The table below collects the band gaps for 7 crystals that contain barium, computed with PBE+D3 in VASP. One thing to keep in mind is that the structures were relaxed beforehand with a different method, PBEsol. Keep in mind that the mean atomic mass is not an output of the calculations, because the formula fixes it.

| crystal | structure | band gap (eV) | mean atomic mass (u) |
|---|---|---|---|
| BaTe3 | P-42_1m | 0.721 | 130.0 |
| Ba2CdAs2 | Cmc2_1 | 0.491 | 107.4 |
| BaCuSnSe4 | I4mm | 0.000 | 90.8 |
| Ba2PbO4 | I4/mmm | 1.517 | 78.0 |
| BaCuSnS4 | I4mm | 0.000 | 64.0 |
| BaCuSnO4 | I4mm | 0.000 | 54.8 |
| BaCaF4 | R-3m | 6.565 | 42.2 |

As for band gap and mean atomic mass, I can't see a clear link between them in these numbers. The 3 crystals that contain tin have a mean band gap of 0.000 eV, and the rest a mean of 2.324 eV.